Below are 14 crystals of space group I4_1/amd that contain sulfur. The columns give their mean nearest-neighbour distance and formation energy. These values come from PBEsol calculations in VASP. The mean atomic mass does not come from the calculations. The formula fixes it.

| crystal | mean atomic mass (u) | mean nearest-neighbour distance (Å) | formation energy (eV/atom) |
|---|---|---|---|
| AgSbS2 | 73.4 | 2.71 | -0.178 |
| NaAuS2 | 71.0 | 2.44 | -0.400 |
| NaLaS2 | 56.5 | 2.85 | -1.857 |
| HfSiS4 | 55.8 | 2.20 | -1.056 |
| EuVS4 | 55.2 | 2.24 | -1.098 |
| ZrS2 | 51.8 | 2.53 | -1.479 |
| LiSbS2 | 48.2 | 2.69 | -0.722 |
| LiInS2 | 46.5 | 2.56 | -0.894 |
| ZrSiS4 | 41.3 | 2.21 | -1.070 |
| CaTi2S4 | 37.7 | 2.45 | -1.533 |
| CaCrS4 | 36.7 | 2.19 | -0.813 |
| TiSiS4 | 34.0 | 2.18 | -0.847 |
| LiFeS2 | 31.7 | 2.29 | -0.663 |
| NaAlS2 | 28.5 | 2.37 | -1.079 |

Knowing the formation energy does not help to predict the mean atomic mass for these crystals. The series TiSiS4 -0.847 eV/atom, ZrSiS4 -1.070 eV/atom, HfSiS4 -1.056 eV/atom replaces one element by the next in its group. The formation energy shows no steady direction. The formation energy hardly differs between EuVS4 and NaAlS2. It is -1.098 eV/atom and -1.079 eV/atom. The mean atomic mass is clearly different, at 55.2 u and 28.5 u. The highest formation energy belongs to AgSbS2, with -0.178 eV/atom. The lowest belongs to NaLaS2, with -1.857 eV/atom.